## Calculated minimum direct gaps for crystals that contain magnesium

I calculated the minimum direct gaps of 6 crystals that contain magnesium with LDA+U in Quantum ESPRESSO 7.5, and the table below lists the results. The geometries come from an earlier relaxation with PBEsol. Unlike the other columns, the mean atomic mass needs no calculation, since the formula fixes it.

```
crystal     structure  mean atomic mass (u)  minimum direct gap (eV)
MgCdTe2          P3m1                  98.0                     1.17
MgZnTe2          P3m1                  86.2                     1.22
Mg4CdSe3S2      I-4m2                  51.1                     1.85
MgZnO2           P3m1                  30.4                     2.04
MgZnO2           Fmm2                  30.4                     2.07
MgZnO2           R-3m                  30.4                     3.16
```

I see the minimum direct gap and the mean atomic mass moving in opposite directions in most cases: a crystal with a larger minimum direct gap usually has a lower mean atomic mass.